### Calculated defect formation energy and density of states near the Fermi level for point defects in crystals that contain sulfur

This table records the calculated defect formation energy and density of states near the Fermi level for 12 point defects in crystals that contain sulfur. All calculations were done with PBE+D3(BJ) in GPAW.

```
crystal     crystal structure                                                                      defect  defect formation energy (eV)  DOS within 0.4 eV of the Fermi level (states/eV per atom)
HfTeS2                 P2_1/m                                                Te vacancy, cell of 31 atoms                           0.1                                                        0.1
NbMoSe2S2                P3m1  O interstitial, −0.8% biaxial strain in the (0001) plane, cell of 25 atoms                          -0.8                                                        0.2
Ta2WMoS8                 Pmm2                           Mo-on-Ta antisite (site 1 of 2), cell of 24 atoms                           0.4                                                        0.3
ZrMoTeS3                 P3m1                           Mo-on-Zr antisite (site 2 of 2), cell of 36 atoms                           2.1                                                        0.3
TaWSe2S2                 P3m1                            S-on-Se antisite (next to 3 W), cell of 24 atoms                          -0.5                                                        0.3
Ta2W2Se3S5                 Cm                                  Se vacancy (site 3 of 3), cell of 23 atoms                           2.8                                                        0.4
NbWSe3S                  P3m1                                          Se-on-S antisite, cell of 24 atoms                           0.5                                                        0.4
TaWS4                   P-3m1                                           S-on-W antisite, cell of 36 atoms                           5.8                                                        0.4
TaS2                     R-3m                                   S vacancy (site 1 of 2), cell of 23 atoms                           3.4                                                        0.4
TaNb3S8                  P2/m                                   S vacancy (site 1 of 4), cell of 23 atoms                           3.1                                                        0.5
NbSeS                   P-6m2                                 Nb vacancy (next to 6 Se), cell of 23 atoms                           4.3                                                        0.6
Nb2TeS3                  P3m1                            Te-on-S antisite (site 3 of 3), cell of 24 atoms                           1.2                                                        0.7
```

The defect formation energy ranged from -0.8 eV for the O interstitial in NbMoSe2S2 to 5.8 eV for the S-on-W antisite in TaWS4, so these two crystals had the lowest and the highest defect formation energy in the set. On the whole, the density of states near the Fermi level was higher where the defect formation energy was higher, although the tendency was not strict. Against this tendency, the S-on-W antisite in TaWS4 had a higher defect formation energy than the Te-on-S antisite in Nb2TeS3 (5.8 eV against 1.2 eV) but a density of states near the Fermi level that was lower (0.4 states/eV per atom against 0.7 states/eV per atom).

Each defect was neutral, and its energy was calculated for exchange of atoms with the pure elements.